**Crystals that contain ruthenium: density of states near the Fermi level and longitudinal speed of sound**

The table below lists the density of states near the Fermi level and longitudinal speed of sound of 12 crystals that contain ruthenium, calculated with PBEsol in the unnamed plane-wave code.

<table>
<tr><th>crystal</th><th>structure</th><th>DOS within 0.2 eV of the Fermi level (states/eV per atom)</th><th>longitudinal speed of sound (km/s)</th></tr>
<tr><td>Zr2RuN3</td><td>P-3m1</td><td>0.3</td><td>7.9</td></tr>
<tr><td>AlRuN2</td><td>P-4m2</td><td>0.6</td><td>7.3</td></tr>
<tr><td>RuMoSiC</td><td>P3m1</td><td>1.0</td><td>6.6</td></tr>
<tr><td>NbVRuC</td><td>P-6m2</td><td>0.7</td><td>6.5</td></tr>
<tr><td>V7Ru</td><td>I4/mmm</td><td>1.1</td><td>6.4</td></tr>
<tr><td>AlCu2Ru</td><td>P-3m1</td><td>0.8</td><td>5.8</td></tr>
<tr><td>NiAgRu2</td><td>P4/mmm</td><td>1.3</td><td>5.6</td></tr>
<tr><td>AlAgRhRu</td><td>F-43m</td><td>1.2</td><td>5.5</td></tr>
<tr><td>Fe2RuSn</td><td>F-43m</td><td>0.6</td><td>5.4</td></tr>
<tr><td>Cu2Ru</td><td>Immm</td><td>1.0</td><td>5.4</td></tr>
<tr><td>Ta2NbRu3</td><td>P4/mmm</td><td>0.7</td><td>5.1</td></tr>
<tr><td>Hf2RuC</td><td>P6_3/mmc</td><td>0.6</td><td>5.0</td></tr>
</table>

The highest density of states near the Fermi level in the table belongs to NiAgRu2 (1.3 states/eV per atom), whereas the lowest density of states near the Fermi level is found for Zr2RuN3 (0.3 states/eV per atom). Within this set, the density of states near the Fermi level shows no evident dependence on the longitudinal speed of sound. A similar longitudinal speed of sound does not imply a similar density of states near the Fermi level. For NbVRuC and V7Ru, the longitudinal speed of sound is 6.5 km/s and 6.4 km/s, respectively, while the density of states near the Fermi level is 0.7 states/eV per atom and 1.1 states/eV per atom.